This table holds 7 tin vacancies. Its columns give the gap between filled and empty levels and defect formation energy. All values came from PBE+D3(BJ) calculations in Quantum ESPRESSO 7.5.

```
crystal,crystal structure,defect,gap between filled and empty levels (eV),defect formation energy (eV)
SnSe2,CdI2 type,"Sn vacancy, −1% biaxial strain in the (0001) plane, cell of 26 atoms",0.087,1.756
MgZn2Sn3O6,Pm,"Sn vacancy (site 3 of 3), cell of 23 atoms",0.589,1.945
GeSn2Se6,C2/m,"Sn vacancy, cell of 26 atoms",0.140,2.072
Sn2Se3S,P3m1,"Sn vacancy (next to 6 Se), cell of 23 atoms",0.335,2.759
Sn2SeS3,P3m1,"Sn vacancy (next to 3 S and 3 Se), cell of 23 atoms",0.620,2.835
SnS2,CdI2 type,"Sn vacancy, −1.2% biaxial strain in the (0001) plane, cell of 26 atoms",0.328,2.874
GeSn3Se8,P2/m,"Sn vacancy (site 3 of 3), cell of 23 atoms",0.000,3.160
```

- The defect formation energy ranged from 1.756 eV for the Sn vacancy in SnSe2 to 3.160 eV for the Sn vacancy in GeSn3Se8.
- Defect formation energy and gap between filled and empty levels showed no clear relation in this table.
- The 3 crystals that contain sulfur had a mean defect formation energy of 2.823 eV. The others averaged 2.233 eV.
- The Sn vacancy in Sn2SeS3 and the Sn vacancy in SnS2 had nearly the same defect formation energy, 2.835 eV and 2.874 eV. Their gap between filled and empty levels differed clearly: 0.620 eV against 0.328 eV.

Neutral defects were used. Each energy counted atoms as exchanged with the pure elements.